For 10 manganese-doped crystals, the maximum atomic spin moment and distance to the site's neighbours were calculated with HSE06 in the unnamed plane-wave code, and the results are collected in the following table.

| crystal | crystal structure | defect | max. spin moment of an atom (μB) | mean distance to neighbours (Å) |
|---|---|---|---|---|
| ZnTe | zinc blende | Mn-doped, cell of 32 atoms | 4.6 | 2.7395 |
| ZnSe | wurtzite | Mn-doped, cell of 36 atoms | 4.5 | 2.5417 |
| TiPt3 | Cu3Au type | Mn-doped, cell of 32 atoms | 4.2 | 2.7761 |
| Ti2Rh | I4/mmm | Mn-doped, cell of 27 atoms | 4.1 | 2.9034 |
| Al2Pt | antifluorite | Mn-doped, cell of 24 atoms | 3.9 | 2.6527 |
| Sc4C3 | I-43d | Mn-doped, cell of 28 atoms | 3.7 | 2.0759 |
| AlFeCo2 | Heusler | Mn-doped, cell of 32 atoms | 3.6 | 2.5462 |
| In2Si2O7 | C2/m | Mn-doped, cell of 33 atoms | 3.5 | 2.0547 |
| AlN | wurtzite | Mn-doped, cell of 72 atoms | 3.4 | 1.9620 |
| Si2N2O | Cmc2_1 | Mn-doped, cell of 40 atoms | 2.6 | 1.8165 |

Among the crystals listed, Mn-doped ZnTe has the largest maximum atomic spin moment, at 4.6 μB, whereas the smallest maximum atomic spin moment, 2.6 μB, belongs to Mn-doped Si2N2O. As a rule, though not without exceptions, the crystals with the larger maximum atomic spin moments are also those with the larger distances to the site's neighbours. Comparison of Mn-doped ZnTe with Mn-doped Ti2Rh shows a departure from this pattern. The maximum atomic spin moment of Mn-doped ZnTe is larger (4.6 μB compared with 4.1 μB), whereas its distance to the site's neighbours is smaller (2.7395 Å compared with 2.9034 Å). Mn-doped ZnSe and Mn-doped Al2Pt constitute a further case in which the tendency is not obeyed. Despite the larger maximum atomic spin moment of Mn-doped ZnSe (4.5 μB, as against 3.9 μB), the distance to the site's neighbours calculated for Mn-doped ZnSe, 2.5417 Å, is smaller than the 2.6527 Å of Mn-doped Al2Pt.